Crystals that contain sulfur: effective hole mass and minimum optical phonon frequency

The table lists the effective hole mass and minimum optical phonon frequency of 13 crystals that contain sulfur. All values were calculated with r2SCAN in the unnamed code.

| crystal | structure | hole mass (mₑ) | min. optical phonon at Γ (cm⁻¹) |
|---|---|---|---|
| NaCuH2S2 | C2 | 1.940 | 83.18 |
| GeSO3 | P2_1/m | 1.541 | 69.72 |
| ZnAg2SiS4 | Pmn2_1 | 1.033 | 35.00 |
| HfTiSi2S8 | I-4m2 | 0.976 | −49.00 |
| CaCu2SiSeS3 | Cm | 0.733 | 56.42 |
| Ba5SeS4 | C2/m | 0.628 | 59.86 |
| Al2CuAsS2 | I-4m2 | 0.588 | 80.56 |
| ZnCu2SiSeS3 | Cm | 0.585 | 78.10 |
| Mg4Te3S | Cm | 0.565 | 43.83 |
| Na3Y3Se5S | Cm | 0.508 | 86.24 |
| ZnCuAgGeS4 | I-4 | 0.380 | 57.84 |
| ScTlS2 | P6_3/mmc | 0.349 | 33.32 |
| Cd5Se4S | R3m | 0.267 | 24.45 |

Of all crystals listed, NaCuH2S2 has the largest effective hole mass (1.940 mₑ). Cd5Se4S has the smallest effective hole mass (0.267 mₑ). The data give no sign of a systematic connection between effective hole mass and minimum optical phonon frequency. Imaginary phonon frequencies appear in the table as negative values. A structure with at least one of them is not stable in this form.